MACE 0.3.16 calculations at the MACE-MPA-0 level supplied the lattice parameter a, Poisson's ratio and maximum zone-centre phonon frequency without LO shift of the 6 crystals of space group I-43d collected here.

```
crystal    a (Å)  Poisson's ratio  max. phonon at Γ, no LO shift (cm⁻¹)
Si3N4       6.49            0.254                                   919
Ge3N4       6.91            0.286                                   783
In4Si3O12   9.96            0.299                                   963
Sn3N4       7.57            0.341                                   655
La3Au3As4   9.90            0.347                                   174
La3Pd3As4   9.71            0.394                                   160
```

Where the Poisson's ratio is higher, the maximum zone-centre phonon frequency without LO shift is usually lower. The rule does not hold for every pair. In4Si3O12 has a higher Poisson's ratio than Si3N4 (0.299 against 0.254), yet a higher maximum zone-centre phonon frequency without LO shift (963 cm⁻¹ against 919 cm⁻¹). At the top stands La3Pd3As4, whose Poisson's ratio of 0.394 is the highest in the table. At the other end lies Si3N4, at 0.254. Down a group, the Poisson's ratio grows at each step in this series: Si3N4 0.254, Ge3N4 0.286, Sn3N4 0.341. Among the 3 crystals that contain nitrogen, the mean Poisson's ratio is 0.294, compared with 0.347 among the others.